With VASP 6.6.1, the effective hole mass and lattice parameter c were computed at the SCAN level for 6 crystals of space group R-3c, which are collected in the following table.

| crystal | hole mass (mₑ) | c (Å) |
|---|---|---|
| ScBO3 | 1.73 | 15.260 |
| LaAlO3 | 1.63 | 13.085 |
| LaLuO3 | 0.95 | 14.390 |
| LuYO3 | 0.89 | 14.215 |
| LaScO3 | 0.86 | 13.864 |
| LuScO3 | 0.85 | 14.470 |

From these values, no systematic dependence of the effective hole mass on the lattice parameter c can be identified. The 3 crystals that contain lutetium have a mean effective hole mass of 0.90 mₑ, the remaining ones a mean of 1.41 mₑ. Of all entries, ScBO3 has the largest effective hole mass, at 1.73 mₑ, and LuScO3 the smallest, at 0.85 mₑ.